Crystals that contain indium: band gap and formation energy

This table gives band gap and formation energy for 12 crystals that contain indium. None of these values are measured. They come from LDA calculations carried out in ABINIT. The mean atomic mass in the table is not a result of the calculations. It follows directly from the formula.

| crystal | structure | mean atomic mass (u) | band gap (eV) | formation energy (eV/atom) |
|---|---|---|---|---|
| Al3InO6 | R3 | 29 | 3.94 | -3.024 |
| ScAl2InO6 | R3 | 31 | 3.57 | -3.145 |
| Ga5InN6 | P3m1 | 46 | 1.01 | -0.683 |
| GaIn2P3 | Cc | 65 | 0.90 | -0.271 |
| Sc8AlInN10 | P2/m | 32 | 0.27 | -2.011 |
| In3SbP2 | I-4m2 | 88 | 0.00 | -0.130 |
| Sc6InSnC2 | Fm-3m | 53 | 0.00 | -0.844 |
| In3P2N | I-4m2 | 70 | 0.00 | -0.089 |
| In3As2P | I-4m2 | 88 | 0.00 | -0.202 |
| HfInAu2 | Heusler | 172 | 0.00 | -0.475 |
| In4BiP3 | P-43m | 95 | 0.00 | -0.083 |
| InNiSb | half-Heusler | 98 | 0.00 | -0.194 |

The mean atomic mass and the formation energy tend to go together in this table: a higher mean atomic mass usually comes with a higher formation energy. HfInAu2 and In3P2N go against this trend. HfInAu2 has the higher mean atomic mass of the two (172 u against 70 u), yet its formation energy (-0.475 eV/atom) is lower than that of In3P2N (-0.089 eV/atom).